A table of density, elastic constant C33, elastic constant C13 and elastic constant C12 for crystals that contain silver

All of the numbers in the following table come from calculations with PET-MAD-S 1.6+D3(BJ), run in UPET. They give the density, elastic constant C33, elastic constant C13 and elastic constant C12 of 14 crystals that contain silver.

```json
[
  {"crystal": "LuAgNF (R3m)", "density (g/cm³)": 9.019, "C33 (GPa)": 74, "C13 (GPa)": 45.4, "C12 (GPa)": 68},
  {"crystal": "LuAgPF (R3m)", "density (g/cm³)": 8.521, "C33 (GPa)": 136, "C13 (GPa)": 58.2, "C12 (GPa)": 90},
  {"crystal": "AlAgHg2Te4 (I-42m)", "density (g/cm³)": 6.690, "C33 (GPa)": 52, "C13 (GPa)": 40.0, "C12 (GPa)": 41},
  {"crystal": "GaInAg2Te4 (I-4)", "density (g/cm³)": 5.950, "C33 (GPa)": 53, "C13 (GPa)": 39.6, "C12 (GPa)": 41},
  {"crystal": "AgInTe2 (I-42d)", "density (g/cm³)": 5.938, "C33 (GPa)": 49, "C13 (GPa)": 38.8, "C12 (GPa)": 40},
  {"crystal": "Ag4I3Cl (P3m1)", "density (g/cm³)": 5.850, "C33 (GPa)": 30, "C13 (GPa)": 11.2, "C12 (GPa)": 21},
  {"crystal": "CdAg2SiTe4 (I-42m)", "density (g/cm³)": 5.801, "C33 (GPa)": 60, "C13 (GPa)": 41.6, "C12 (GPa)": 42},
  {"crystal": "GaAgTeS (R3m)", "density (g/cm³)": 5.399, "C33 (GPa)": 76, "C13 (GPa)": 29.1, "C12 (GPa)": 45},
  {"crystal": "AlGaAg2Se4 (I-4)", "density (g/cm³)": 5.373, "C33 (GPa)": 64, "C13 (GPa)": 48.8, "C12 (GPa)": 51},
  {"crystal": "AlCd2AgSe4 (I-42m)", "density (g/cm³)": 5.359, "C33 (GPa)": 63, "C13 (GPa)": 47.9, "C12 (GPa)": 48},
  {"crystal": "KAgTe (P4/nmm)", "density (g/cm³)": 5.184, "C33 (GPa)": 44, "C13 (GPa)": 21.8, "C12 (GPa)": 10},
  {"crystal": "GaInAg2S4 (I-4)", "density (g/cm³)": 4.847, "C33 (GPa)": 68, "C13 (GPa)": 55.2, "C12 (GPa)": 58},
  {"crystal": "AgHF2 (R-3m)", "density (g/cm³)": 4.481, "C33 (GPa)": 94, "C13 (GPa)": 57.9, "C12 (GPa)": 43},
  {"crystal": "AlGaAg2S4 (I-4)", "density (g/cm³)": 4.353, "C33 (GPa)": 73, "C13 (GPa)": 56.8, "C12 (GPa)": 59}
]
```

Reading down the column, we find that the elastic constant C12 is highest for LuAgPF, at 90 GPa, and lowest for KAgTe, at 10 GPa. The elastic constant C33 and the elastic constant C12 generally go up together here: where the elastic constant C33 is higher, the elastic constant C12 is usually higher too.

Not every pair follows the trend, however. AgHF2 has a higher elastic constant C33 than GaInAg2S4, with 94 GPa compared with 68 GPa, but its elastic constant C12 of 43 GPa is lower than the 58 GPa of GaInAg2S4. Likewise, GaAgTeS and AlGaAg2Se4 do not follow the pattern. With 76 GPa, GaAgTeS has the higher elastic constant C33, compared with 64 GPa for AlGaAg2Se4, and yet the elastic constant C12 of GaAgTeS, which is 45 GPa, is lower than that of AlGaAg2Se4, which is 51 GPa. The mean elastic constant C12 is 67 GPa for the 3 crystals that contain fluorine and 41 GPa for the crystals that remain.